**Point defects in crystals that contain nitrogen: maximum atomic spin moment and density of states near the Fermi level**

This screening covers 6 point defects in crystals that contain nitrogen. For each crystal, the maximum atomic spin moment and density of states near the Fermi level were computed at the PBE level using SIESTA. The geometries used here come from an earlier relaxation with PBEsol.

```
crystal     crystal structure                                           defect  max. spin moment of an atom (μB)  DOS within 0.4 eV of the Fermi level (states/eV per atom)
Fe4N                    Pm-3m                                          12.5% O                               2.9                                                      0.945
Fe3PdN                  Pm-3m                                            25% O                               2.6                                                      0.814
ZrTi2Cr2N5                R3m                                            20% C                               2.5                                                      0.375
TiCrCN                    R3m  14.3% W, +2% biaxial strain in the (0001) plane                               2.0                                                      0.500
ZrTiN2                   R-3m                                            25% V                               1.2                                                      0.374
NaTiBrN                   R3m                                          14.3% S                               0.4                                                      0.397
```

The density of states near the Fermi level of Fe4N with 12.5% O is the highest in this set, at 0.945 states/eV per atom. At the other end, ZrTiN2 with 25% V has a density of states near the Fermi level of 0.374 states/eV per atom. Sorting by density of states near the Fermi level roughly sorts the crystals by maximum atomic spin moment as well. Where the density of states near the Fermi level is higher, the maximum atomic spin moment is usually larger. The trend does not hold for TiCrCN with 14.3% W and ZrTi2Cr2N5 with 20% C. TiCrCN with 14.3% W has a higher density of states near the Fermi level than ZrTi2Cr2N5 with 20% C (0.500 states/eV per atom and 0.375 states/eV per atom). Its maximum atomic spin moment of 2.0 μB is still smaller than the 2.5 μB of ZrTi2Cr2N5 with 20% C. ZrTi2Cr2N5 with 20% C and ZrTiN2 with 25% V are almost equal in density of states near the Fermi level. They are far apart in maximum atomic spin moment: 2.5 μB against 1.2 μB. Their values of density of states near the Fermi level are 0.375 states/eV per atom and 0.374 states/eV per atom.